Calculated electron affinity, band gap and ionisation energy of films with (11-20) faces that contain tin

Listed here are the electron affinity, band gap and ionisation energy of 9 films with (11-20) faces that contain tin. Each value was computed with LDA in VASP. The structures were relaxed with PBEsol before these calculations.

\begin{tabular}{lrrrrr}
\hline
crystal & crystal structure & film & electron affinity (eV) & band gap (eV) & ionisation energy (eV) \\
\hline
CdSnTeSe(11-20) & R3m & 4.3 Å & 3.9 & 1.34 & 5.26 \\
MgSnO3(11-20) & R-3 & 10.6 Å & 5.8 & 1.31 & 7.10 \\
Si2GeSn(11-20) & P3m1 & 8.1 Å, H-capped & 3.5 & 1.27 & 4.80 \\
SiGe2Sn(11-20) & R3m & 8.2 Å, H-capped & 3.7 & 0.95 & 4.66 \\
GeSn(11-20) & R-3m & 6.5 Å, H-capped & 4.1 & 0.75 & 4.80 \\
SnGeSiC(11-20) & P3m1 & 3.7 Å & 4.3 & 0.70 & 5.00 \\
SrCdSnH2(11-20) & P3m1 & 7.1 Å & 3.9 & 0.67 & 4.62 \\
GeSn4Te5(11-20) & R-3m & 4.4 Å & 4.1 & 0.50 & 4.61 \\
GeSnPbC(11-20) & P3m1 & 4.0 Å & 4.3 & 0.42 & 4.67 \\
\hline
\end{tabular}

Most pairs of crystals follow one pattern. The one with the higher ionisation energy also has the larger band gap. SnGeSiC(11-20) and SiGe2Sn(11-20) go against this. The ionisation energy of SnGeSiC(11-20) is higher, 5.00 eV against 4.66 eV. Yet its band gap is smaller, 0.70 eV against 0.95 eV.

The ionisation energy of SiGe2Sn(11-20) (4.66 eV) is close to that of GeSnPbC(11-20) (4.67 eV). The band gap, though, is 0.95 eV for SiGe2Sn(11-20) and 0.42 eV for GeSnPbC(11-20). The ionisation energy is highest for MgSnO3(11-20) (7.10 eV) and lowest for GeSn4Te5(11-20) (4.61 eV).